### Computed density and density of states near the Fermi level for crystals of three elements

The table below collects the density and density of states near the Fermi level for 14 crystals of three elements, computed with PBEsol in VASP. Keep in mind that the mean atomic mass is not an output of the calculations, because the formula fixes it.

```
crystal   structure  density (g/cm³)  mean atomic mass (u)  DOS within 0.2 eV of the Fermi level (states/eV per atom)
Zr3W3Sb2        R32           11.975                   134                                                        0.5
Zr2PdSb3      P-4m2            8.299                   109                                                        0.5
ZrHfSi2      Pmc2_1            7.963                    81                                                        0.2
Ni2CuSn     Heusler            9.700                    75                                                        0.5
HfRu2N3       P-3m1           11.738                    70                                                        0.6
K3Ag3P2        Pmmm            2.841                    63                                                        0.5
Mn4AlGa3       Pmmm            7.414                    57                                                        0.5
TiTaSi4        Amm2            6.621                    57                                                        0.4
Ni2IrSi6     I4/mmm            6.424                    53                                                        0.2
K4SnP2         R-3m            2.233                    48                                                        0.8
InBP2          P3m1            4.398                    47                                                        0.1
Mg3WS6        Fm-3m            3.545                    45                                                        0.5
Si4GeC           Cm            3.275                    33                                                        0.1
Li4CuF5      I4/mmm            3.383                    19                                                        0.1
```

There's a trend here: go to a higher density and the mean atomic mass tends to be higher too. One exception is InBP2 against K3Ag3P2: InBP2 has the higher density (4.398 g/cm³ against 2.841 g/cm³), yet its mean atomic mass is lower, 47 u against 63 u. Here K3Ag3P2 has the heavier atoms, yet it is less dense than InBP2. The reason is space: each atom of K3Ag3P2 occupies 36.733 Å³, compared with 17.707 Å³ for InBP2. Since density is mean atomic mass divided by volume per atom, that settles it. Look also at Li4CuF5 and K4SnP2. With 3.383 g/cm³ against 2.233 g/cm³, Li4CuF5 has the higher density, but its mean atomic mass of 19 u is lower than the 48 u of K4SnP2, so this pair breaks the tendency as well. Even with heavier atoms, K4SnP2 comes out less dense than Li4CuF5. Its atoms take up more room (35.806 Å³ against 9.143 Å³), and with density being mean atomic mass over volume per atom, that is what does it. If we look down the density column, Zr3W3Sb2 has the highest density, 11.975 g/cm³, while K4SnP2 has the lowest density, 2.233 g/cm³.